Defect formation energy and gap between filled and empty levels for point defects in crystals that contain nitrogen

Below are the defect formation energy and gap between filled and empty levels of 8 point defects in crystals that contain nitrogen. All values were calculated at the PBEsol level with Quantum ESPRESSO 7.5.

| crystal | crystal structure | defect | defect formation energy (eV) | gap between filled and empty levels (eV) |
|---|---|---|---|---|
| InN | wurtzite | C interstitial, cell of 37 atoms | 4.168 | 0.000 |
| GaAlN2 | Cm | N vacancy (site 2 of 6), cell of 23 atoms | 3.730 | 0.000 |
| Si3Ge3N8 | Cc | N vacancy (site 1 of 8), cell of 27 atoms | 3.597 | 0.000 |
| ScAlInN3 | P3m1 | N vacancy (next to 3 In and 3 Sc), cell of 23 atoms | 2.837 | 0.000 |
| Al2GaB3N6 | P31m | Ga-on-Al antisite, cell of 36 atoms | 1.937 | 3.833 |
| GaAl3N4 | P3m1 | Ga-on-Al antisite (site 1 of 3), cell of 32 atoms | 1.817 | 3.252 |
| Y2Sc2InN5 | C2/m | Y-on-Sc antisite, cell of 30 atoms | 0.447 | 0.693 |
| Sc2GaIn2N5 | R3m | Ga-on-In antisite (site 2 of 2), cell of 30 atoms | −0.456 | 0.909 |

As a rule, though not without exceptions, a higher defect formation energy goes together with a smaller gap between filled and empty levels in this table. This does not hold for the Ga-on-Al antisite in Al2GaB3N6 and the Y-on-Sc antisite in Y2Sc2InN5. Although the defect formation energy of the Ga-on-Al antisite in Al2GaB3N6 is higher (1.937 eV compared with 0.447 eV), its gap between filled and empty levels is larger (3.833 eV compared with 0.693 eV). A mean gap between filled and empty levels of 1.998 eV is found for the 4 crystals that contain gallium, compared with 0.173 eV for the remainder. For the defects, which are neutral, the energies are referenced to the pure elements as the source and sink of atoms.